Calculated maximum atomic spin moment and density of states near the Fermi level of films that contain platinum

The table below listed the maximum atomic spin moment and density of states near the Fermi level of 12 films that contain platinum, all calculated with LDA in FLEUR. All crystal structures had been relaxed beforehand with PBEsol.

| crystal | crystal structure | film | max. spin moment of an atom (μB) | DOS within 0.2 eV of the Fermi level (states/eV per atom) |
|---|---|---|---|---|
| CrPtBiSb(10-10) | – | 7 Å, Bi at the surface | 2.90 | 0.56 |
| CrPtSbAs(10-10) | – | 7 Å, As at the surface | 2.90 | 0.56 |
| CrPtSbP(10-10) | – | 7 Å, P at the surface | 2.84 | 0.65 |
| MnPt3(111) | Cu3Au type | 20.1 Å | 3.77 | 0.96 |
| FePt(110) | P4/mmm | 5.7 Å | 3.03 | 1.11 |
| CoNiPt(0001) | – | 12 Å, Pt at the surface | 1.75 | 1.16 |
| AlCo2Pt(100) | I4/mmm | 9.1 Å | 1.32 | 1.27 |
| Fe3Pt(111) | Cu3Au type | 8.5 Å | 2.66 | 1.38 |
| Fe9Pt5Ru6(111) | – | 11 Å, Ru at the surface | 2.19 | 1.47 |
| NiPt2(0001) | CdI2 type | 6.5 Å | 0.97 | 1.63 |
| NiPt(110) | P4/mmm | 7.6 Å | 0.57 | 1.83 |
| Mn6Fe9Pt5(111) | – | 11 Å, Mn at the surface | 2.72 | 1.90 |

The table showed a tendency for the density of states near the Fermi level to be lower in crystals whose maximum atomic spin moment was larger. For Mn6Fe9Pt5(111) compared with AlCo2Pt(100), the tendency was reversed. The maximum atomic spin moment was 2.72 μB against 1.32 μB, while the density of states near the Fermi level was 1.90 states/eV per atom against 1.27 states/eV per atom, so Mn6Fe9Pt5(111) had the larger maximum atomic spin moment and still the higher density of states near the Fermi level. The comparison of MnPt3(111) and CrPtBiSb(10-10) gave a further exception. For MnPt3(111) the maximum atomic spin moment came out larger, at 3.77 μB against 2.90 μB, and the density of states near the Fermi level came out higher, at 0.96 states/eV per atom against 0.56 states/eV per atom. For the 3 entries that contain nickel, the mean maximum atomic spin moment came to 1.10 μB, whereas the other entries gave 2.70 μB.